The following table contains calculated values of band gap and effective hole mass for 6 crystals that contain zinc. The calculations were carried out in VASP 6.6.1 with r2SCAN+D3(BJ). The crystal structures used here had been relaxed beforehand with a different method, r2SCAN.

| crystal | structure | band gap (eV) | hole mass (mₑ) |
|---|---|---|---|
| ZnCu2SnSeS3 | C2 | 0.404 | 0.25 |
| Zn3CdO4 | Pmm2 | 0.680 | 0.38 |
| Zn5PbTe6 | P3m1 | 0.730 | 0.35 |
| Zn3CdO4 | Cm | 0.752 | 0.48 |
| MgZn2CdO4 | Pm | 1.194 | 0.72 |
| MgZnGa2In2O8 | Pm | 2.160 | 1.85 |

It can be seen that effective hole mass and band gap mostly rise together: the crystals with a larger effective hole mass usually have a larger band gap. An exception to this tendency is formed by Zn3CdO4 (Pmm2) and Zn5PbTe6. The effective hole mass of Zn3CdO4 (Pmm2) is larger (0.38 mₑ against 0.35 mₑ), yet its band gap (0.680 eV) is smaller than that of Zn5PbTe6 (0.730 eV). The largest effective hole mass in the table is found for MgZnGa2In2O8 (1.85 mₑ), and the smallest effective hole mass for ZnCu2SnSeS3 (0.25 mₑ).